The table below lists the formation energy, Young's modulus and density of 8 crystals that contain selenium, calculated with SevenNet-l3i5+D3(BJ) in SevenNet.

```
crystal    structure  formation energy (eV/atom)  Young's modulus (GPa)  density (g/cm³)
Al2SeS           R3m                       -0.78                   29.1              3.0
GaIn2Se2S         Cm                       -0.54                   30.2              5.0
InCdAgSe3         Cc                       -0.42                   31.2              5.6
In4Se3S         P3m1                       -0.51                   32.3              5.2
Bi4Se3S3        P2/m                       -0.43                   39.4              7.2
Bi2Se3          R-3m                       -0.41                   40.0              7.7
HfSn4Se10      P-3m1                       -0.57                   42.4              6.2
AlInSe3           Cm                       -0.63                   52.6              5.2
```

The highest formation energy in the table belongs to Bi2Se3 (-0.41 eV/atom), whereas the lowest formation energy is found for Al2SeS (-0.78 eV/atom). As a rule, though not without exceptions, a higher density is accompanied by a higher formation energy. A counterexample is provided by HfSn4Se10 and In4Se3S. The former has the higher density, 6.2 g/cm³ as opposed to 5.2 g/cm³, but the lower formation energy, -0.57 eV/atom as opposed to -0.51 eV/atom.